This entry collects 16 films that contain molybdenum. For each one, the work function, density of states near the Fermi level and surface energy were calculated with PBEsol, and the runs were done in VASP.

| crystal | crystal structure | film | work function (eV) | DOS within 0.2 eV of the Fermi level (states/eV per atom) | surface energy (J/m²) |
|---|---|---|---|---|---|
| NaMoO2(11-20) | R-3m | 8.5 Å | 2.435 | 0.37 | 1.241 |
| TaMoN2(100) | Imm2 | 5.8 Å | 3.864 | 0.53 | 2.776 |
| W2Mo5(001) | C2/m | 5.2 Å | 3.960 | 1.14 | 3.689 |
| MoGe2(001) | Pnma | 8.5 Å | 4.045 | 0.49 | 2.424 |
| AlMoSi(0001) | P3_212 | 8.8 Å | 4.138 | 0.66 | 2.302 |
| NbWMoSi6(100) | Fmm2 | 9.1 Å | 4.200 | 0.58 | 2.391 |
| TaMoSi2Ge2(100) | C2/m | 12.2 Å | 4.240 | 0.58 | 1.937 |
| Mo2N(10-11) | R-3m | 4.9 Å | 4.282 | 0.67 | 2.423 |
| OsMo(11-20) | WC type | 5.5 Å | 4.545 | 0.92 | 3.258 |
| TiMo2(010) | P2_1/m | 8.8 Å | 4.556 | 1.09 | 2.702 |
| NbMo(010) | Cmmm | 11.4 Å | 4.595 | 0.83 | 2.723 |
| NbW2Mo2(010) | Fmmm | 4.5 Å | 4.615 | 1.01 | 3.074 |
| MoSi(001) | P2_13 | 4.8 Å | 4.691 | 0.68 | 2.343 |
| W2MoSi6(110) | Fmmm | 5.9 Å | 4.905 | 0.55 | 2.759 |
| WMoO4(010) | Cmmm | 14.0 Å | 5.351 | 0.34 | 1.471 |
| MoSi2C3(010) | Imm2 | 4.8 Å | 5.351 | 0.15 | 1.764 |

The surface energy spans a range from 1.241 J/m² for NaMoO2(11-20) up to 3.689 J/m² for W2Mo5(001), which mark the lowest and highest values in the set. By and large, the surface energy and the density of states near the Fermi level rise together here: where the surface energy is higher, the density of states near the Fermi level is usually higher too.

TaMoN2(100) runs against this trend. Its surface energy is higher than that of MoSi(001) (2.776 J/m² against 2.343 J/m²), yet its density of states near the Fermi level is lower (0.53 states/eV per atom against 0.68 states/eV per atom). Likewise, MoGe2(001) has a higher surface energy than AlMoSi(0001) (2.424 J/m² and 2.302 J/m²), while its density of states near the Fermi level of 0.49 states/eV per atom is lower than the 0.66 states/eV per atom found for AlMoSi(0001).